# Calculated maximum gap near the Fermi level, maximum shift of a host atom and outward shift of the neighbours for point defects in crystals that contain tellurium

What follows is a table of maximum gap near the Fermi level, maximum shift of a host atom and outward shift of the neighbours for 9 point defects in crystals that contain tellurium, all of it calculated with LDA in CP2K.

```
crystal,crystal structure,defect,max. gap near the Fermi level (eV),max. shift of a host atom (Å),mean outward shift of neighbours (Å)
Sb2Te2Se,–,"Te-on-Se antisite, sheet, cell of 35 atoms",0.80,0.1,0.037
ZnCd5Te3Se3,Cm,"Se vacancy (site 2 of 3), cell of 35 atoms",0.76,0.7,-0.280
PbTe,I4/mmm,"Pb vacancy, +1% biaxial strain in the (001) plane, cell of 31 atoms",0.54,0.1,0.053
Sc2Sb4Te3Se6,Cm,"Se vacancy (site 5 of 6), cell of 29 atoms",0.31,0.6,-0.065
GeSb2Te4,R3m,"Ge vacancy, cell of 27 atoms",0.26,0.2,-0.019
Mo2TeSe3,P3m1,"Se-on-Mo antisite (next to 6 Se), cell of 24 atoms",0.26,0.2,0.102
BiSbTe2Se,P1,"Bi vacancy (next to 2 Se and 4 Te), cell of 29 atoms",0.24,0.3,-0.042
Pb4TeSeS2,C2/m,"Se vacancy, cell of 31 atoms",0.21,0.1,-0.058
GeBi3SbTe7,P3m1,"Bi-on-Te antisite (site 2 of 7), cell of 36 atoms",0.21,0.1,-0.032
```

There is no obvious pattern connecting the maximum shift of a host atom with the maximum gap near the Fermi level in this set.